### Formation energy, shear modulus and Debye temperature for a set of crystals of space group C2/m

The table below lists the formation energy, shear modulus and Debye temperature of 18 crystals of space group C2/m, calculated with PBEsol in VASP.

\begin{tabular}{lrrr}
\hline
crystal & formation energy (eV/atom) & shear modulus (GPa) & elastic Debye temperature (K) \\
\hline
W6C5 & 0.067 & 212 & 542 \\
KNa2N9 & -0.204 & 6 & 235 \\
GeSn2Te2Se2 & -0.217 & 13 & 161 \\
Mg3BiAs & -0.388 & 19 & 224 \\
K4NiPdAs4 & -0.448 & 13 & 204 \\
Ca2CdC3N6 & -0.622 & 20 & 357 \\
InCu3Rh2O6 & -0.857 & 40 & 353 \\
Mg6Te5Se & -0.886 & 34 & 302 \\
YScIn2N4 & -0.901 & 96 & 531 \\
LiCrS2 & -1.030 & 45 & 486 \\
LiCo2AgO4 & -1.057 & 26 & 319 \\
Sr6Si2SO & -1.156 & 19 & 245 \\
Na3YIn2S6 & -1.214 & 29 & 333 \\
PbGeO3 & -1.432 & 19 & 217 \\
Sc3InN4 & -1.500 & 135 & 723 \\
NaLiY2Se4 & -1.710 & 27 & 280 \\
ScGa2Cu3O6 & -1.723 & 53 & 454 \\
ZrW2O8 & -2.514 & 23 & 266 \\
\hline
\end{tabular}

The Debye temperature is highest for Sc3InN4 and lowest for GeSn2Te2Se2, with values of 723 K and 161 K. Crystals with a higher Debye temperature mostly also have a higher shear modulus. Ca2CdC3N6 goes against this trend. Its Debye temperature is higher than that of Mg6Te5Se, 357 K against 302 K. Yet its shear modulus is lower, 20 GPa against 34 GPa. The calculations say nothing about whether all of these crystals can be made. A number of them are known only in theory.